Table of defect formation energy and outward shift of the neighbours for thorium vacancies

The table lists defect formation energy and outward shift of the neighbours for 12 thorium vacancies, calculated with r2SCAN in the unnamed code.

```
crystal  crystal structure                                                defect  defect formation energy (eV)  mean outward shift of neighbours (Å)
ThPt2          cubic Laves                          Th vacancy, cell of 23 atoms                        -3.516                                 -0.10
ThNi2          cubic Laves                          Th vacancy, cell of 23 atoms                        -1.472                                 -0.09
Th2Ga               I4/mcm                          Th vacancy, cell of 23 atoms                         3.057                                 -0.02
Th2SiGe             Pmc2_1  Th vacancy (next to 4 Ge and 3 Si), cell of 31 atoms                         3.471                                  0.04
Th2Co17               R-3m                          Th vacancy, cell of 37 atoms                         3.530                                 -0.04
ThRu2B2               Fddd                          Th vacancy, cell of 29 atoms                         4.252                                  0.03
ThCu2H2             P6/mmm                          Th vacancy, cell of 29 atoms                         4.498                                  0.06
ThSi              P6_3/mmc                          Th vacancy, cell of 31 atoms                         4.995                                  0.10
Th2Ni17           P6_3/mmc           Th vacancy (20-fold site), cell of 37 atoms                         5.648                                 -0.02
ThTiB4                Cmmm                          Th vacancy, cell of 23 atoms                         5.778                                  0.01
ThAgPO              P4/nmm                          Th vacancy, cell of 31 atoms                         8.161                                  0.24
Th2SeN2             I4/mmm                          Th vacancy, cell of 24 atoms                        12.806                                  0.10
```

- On the whole, defect formation energy follows outward shift of the neighbours. Entries with a larger outward shift of the neighbours mostly show a higher defect formation energy.
- The Th vacancy in Th2SiGe and the Th vacancy in Th2Ni17 deviate from this tendency. The Th vacancy in Th2SiGe has the larger outward shift of the neighbours of the two (0.04 Å against -0.02 Å), yet its defect formation energy is lower than that of the Th vacancy in Th2Ni17 (3.471 eV against 5.648 eV).
- Another exception occurs for the Th vacancy in ThCu2H2 relative to the Th vacancy in ThTiB4. Outward shift of the neighbours: 0.06 Å for the Th vacancy in ThCu2H2, 0.01 Å for the Th vacancy in ThTiB4, so the outward shift of the neighbours of the Th vacancy in ThCu2H2 is larger. Defect formation energy: 4.498 eV for the Th vacancy in ThCu2H2, 5.778 eV for the Th vacancy in ThTiB4, so the defect formation energy of the Th vacancy in ThCu2H2 is lower.
- Defect formation energy ranges from -3.516 eV for the Th vacancy in ThPt2 to 12.806 eV for the Th vacancy in Th2SeN2.